This table collects 7 crystals that contain manganese together with their minimum direct gap and maximum atomic spin moment. The values come from calculations with HSE06, run in the unnamed code. Keep in mind that the structures were first relaxed with PBE, and only then were the values calculated with another method.

```
crystal             minimum direct gap (eV)  max. spin moment of an atom (μB)
MnIn2O4 (spinel)                       2.15                             4.154
TiMn2SnO6 (R3)                         2.86                             4.237
Mn2AsCl (P-6m2)                        1.72                             4.276
MnF2 (rutile)                          4.89                             4.284
CaMnO2 (I4_1/amd)                      4.13                             4.327
MnCdSe2 (I4_1/amd)                     0.59                             4.511
CaMnSe2 (I4_1/amd)                     2.92                             4.541
```

For this set of crystals, there is no clear link between the minimum direct gap and the maximum atomic spin moment.